### Computed longitudinal speed of sound and Grüneisen parameter of selected crystals that contain cadmium

The 16 crystals that contain cadmium in the following table were each treated with PET-OMAD-S in UPET, and the table shows the calculated longitudinal speed of sound and Grüneisen parameter.

```
crystal             longitudinal speed of sound (km/s)  Grüneisen parameter at 300 K
CaCdO2 (P4/mmm)                                  5.982                          1.64
CdGeN2 (R-3m)                                    5.882                          1.87
MgCd2S3 (Imm2)                                   4.486                          0.42
ZnCd3S4 (P-43m)                                  4.404                          0.56
Zn3CdSe4 (Cm)                                    4.041                          0.71
Cd3HgS4 (P-43m)                                  3.835                          0.50
Cd2SeS (P3m1)                                    3.777                          0.51
ZnCd2Se3 (I-4m2)                                 3.773                          0.65
Cd4Se3S (P-43m)                                  3.645                          0.37
Zn3CdTe4 (P-43m)                                 3.640                          0.85
CdHg2S3 (I-4m2)                                  3.436                          0.26
In2CdS4 (I-4)                                    3.427                          0.46
CdHgSeS (P3m1)                                   3.308                          0.49
Cd3SnTe4 (P4/mmm)                                3.305                          1.99
SrCd2Sb2 (P-3m1)                                 3.164                          1.52
ZnCd2HgTe4 (P-4m2)                               3.130                          0.51
```

At the top of the range for Grüneisen parameter is Cd3SnTe4, with 1.99. At the bottom is CdHg2S3, with 0.26. No clear trend links the longitudinal speed of sound to the Grüneisen parameter in these results. The mean Grüneisen parameter is 0.45 among the 8 crystals that contain sulfur and 1.22 among the remainder. Although the longitudinal speed of sound of SrCd2Sb2 (3.164 km/s) is almost equal to that of ZnCd2HgTe4 (3.130 km/s), their Grüneisen parameters differ clearly, at 1.52 and 0.51.